Calculated minimum direct gaps for crystals that contain niobium

The minimum direct gaps in the following table were computed in the unnamed code with HSE06, for 18 crystals that contain niobium. Before these calculations, the structures had been relaxed with PBE. I added the mean atomic mass for comparison. It comes from the formula, not from the calculations.

| crystal | minimum direct gap (eV) | mean atomic mass (u) |
|---|---|---|
| YNbSe2O2 (P-4m2) | 0.488 | 62.0 |
| YNbS2O2 (P-4m2) | 0.844 | 46.3 |
| Ca4NbBiS8 (C2/m) | 0.878 | 51.3 |
| Cs4NbBiCl12 (R-3m) | 1.390 | 69.9 |
| NbCuO3 (R-3c) | 1.399 | 40.9 |
| Na2Nb2Se3O3 (R3) | 1.485 | 51.7 |
| NbAu3Se4 (P-43m) | 1.916 | 125.0 |
| NbAg3Se4 (P-43m) | 2.554 | 91.6 |
| NbCu3Se4 (P-43m) | 2.749 | 74.9 |
| TaNbO5 (Immm) | 3.391 | 50.6 |
| Sc2TaNbO8 (Cmmm) | 3.777 | 41.0 |
| ScNbPb2O6 (Amm2) | 3.888 | 64.8 |
| Nb2O5 (Pbam) | 3.921 | 38.0 |
| Lu4NbInO10 (Cc) | 4.540 | 66.7 |
| Lu4NbGaO10 (Cc) | 5.067 | 63.9 |
| Lu4NbAlO10 (Cc) | 5.121 | 61.2 |
| NbAlO4 (C2/m) | 5.312 | 30.6 |
| LaNbO4 (I4_1/a) | 5.780 | 49.3 |

LaNbO4 has the largest minimum direct gap in the table, 5.780 eV, and YNbSe2O2 the smallest, 0.488 eV. In this table, the minimum direct gap and the mean atomic mass are not related in any clear way. In the series Lu4NbAlO10 5.121 eV, Lu4NbGaO10 5.067 eV, Lu4NbInO10 4.540 eV, only one element changes, moving down a group of the periodic table, and the minimum direct gap falls at every step. These results don't settle whether the crystals can be made. Some of them exist only on paper.